### Crystals of two elements: Drude plasma energy and density of states near the Fermi level

Each of the 7 crystals of two elements in the table was calculated with RPBE using SIESTA, and the columns give their Drude plasma energy and density of states near the Fermi level. The geometries entering these calculations come from an earlier relaxation with PBEsol.

```
crystal,Drude plasma energy (eV),DOS within 0.2 eV of the Fermi level (states/eV per atom)
Li3Ga2 (R-3m),5.75,0.2
Li3Zn2 (R-3m),6.57,0.3
MoC (WC type),4.27,0.2
InAg2 (R-3m),8.75,0.3
Li3In2 (R-3m),5.51,0.2
Ag2Bi (R-3m),7.39,0.3
WC (WC type),3.20,0.1
```

If the crystals are compared in pairs, the one with the higher Drude plasma energy mostly has the higher density of states near the Fermi level too. Of the crystals listed, InAg2 has the highest Drude plasma energy, 8.75 eV, and WC the lowest, 3.20 eV.